**Mean nearest-neighbour distance, formation energy and density of crystals of four elements**

The table below lists the mean nearest-neighbour distance, formation energy and density of 17 crystals of four elements, all calculated with PBE in VASP 6.6.1.

| crystal | structure | mean nearest-neighbour distance (Å) | formation energy (eV/atom) | density (g/cm³) |
|---|---|---|---|---|
| In3BAs2P2 | Cm | 2.33 | -0.01 | 5.008 |
| NiCuAuSn | Pmn2_1 | 2.70 | -0.07 | 11.687 |
| WMoSi2Ge2 | Cm | 2.63 | -0.20 | 9.174 |
| TiTaW2Si4 | Pmm2 | 2.58 | -0.22 | 9.646 |
| NiPdSiGe | P2_1 | 2.39 | -0.41 | 7.619 |
| Al6GaBP8 | P-42m | 2.27 | -0.50 | 2.601 |
| Rb3K3Ag2O2 | P4mm | 2.96 | -0.57 | 3.038 |
| ZrWMo2N4 | P-3m1 | 2.19 | -0.57 | 10.202 |
| Zr2HfTiSe8 | P-4m2 | 2.66 | -0.98 | 6.119 |
| ZnCdSn2O4 | Amm2 | 2.13 | -1.07 | 6.235 |
| HfGeN2O | Cm | 1.86 | -1.29 | 6.136 |
| ZrTiTaN3 | P3m1 | 2.19 | -1.45 | 9.242 |
| Hf2Ti2VN5 | R-3m | 2.16 | -1.56 | 9.268 |
| LaCoTeO2 | Pmm2 | 2.25 | -1.65 | 6.198 |
| TaInSn2O6 | P4/mmm | 2.17 | -1.68 | 7.429 |
| SiGeSn2O8 | P3 | 1.73 | -1.73 | 3.145 |
| In2SiGeO7 | Pm | 1.77 | -1.85 | 5.210 |

The formation energy ranges from -1.85 eV/atom for In2SiGeO7 up to -0.01 eV/atom for In3BAs2P2. There is a clear tendency here: where the formation energy is higher, the mean nearest-neighbour distance is usually larger too. An exception appears with In3BAs2P2 and Rb3K3Ag2O2. Although In3BAs2P2 has the higher formation energy (-0.01 eV/atom against -0.57 eV/atom), its mean nearest-neighbour distance of 2.33 Å is smaller than the 2.96 Å of Rb3K3Ag2O2. The mean formation energy is -1.41 eV/atom for the 7 crystals that contain oxygen and -0.60 eV/atom for those that do not. The volumes here come from PBE, which usually gives them slightly too large, so the densities are slightly too low.